Maximum atomic spin moments for a set of crystals that contain nickel

Given below are maximum atomic spin moments of 11 crystals that contain nickel, as calculated with PBEsol using FLEUR. Prior to these calculations, all structures had been relaxed with PBE. The mean atomic mass is not a calculated result. It follows from the formula.

<table>
<tr><th>crystal</th><th>max. spin moment of an atom (μB)</th><th>mean atomic mass (u)</th></tr>
<tr><td>CrNiO2 (P3m1)</td><td>2.9</td><td>36</td></tr>
<tr><td>Fe4NiPtB6 (Amm2)</td><td>0.9</td><td>45</td></tr>
<tr><td>Fe3Co2Ni (P2/m)</td><td>2.8</td><td>57</td></tr>
<tr><td>Co2Ni3Cu (Cm)</td><td>1.8</td><td>60</td></tr>
<tr><td>MnFeNi9Pd (P4mm)</td><td>3.3</td><td>62</td></tr>
<tr><td>MnFeNi9Pt (P4mm)</td><td>3.3</td><td>70</td></tr>
<tr><td>MnFeNi5Pt (Pmmm)</td><td>3.4</td><td>75</td></tr>
<tr><td>InCoNi (P6_3/mmc)</td><td>0.8</td><td>77</td></tr>
<tr><td>NiAg (R-3m)</td><td>0.4</td><td>83</td></tr>
<tr><td>FeNi2Pt (P2/m)</td><td>2.9</td><td>92</td></tr>
<tr><td>Fe2NiCuPt4 (Pmma)</td><td>3.2</td><td>127</td></tr>
</table>

MnFeNi5Pt has the largest maximum atomic spin moment in the table, at 3.4 μB. NiAg has the smallest, at 0.4 μB. Knowing the maximum atomic spin moment of a crystal here says little about its mean atomic mass. A mean maximum atomic spin moment of 3.3 μB is found for the 3 crystals that contain manganese, against 2.0 μB for the rest. Whether each of these crystals can be made is not shown by such calculations, and some are known only on paper.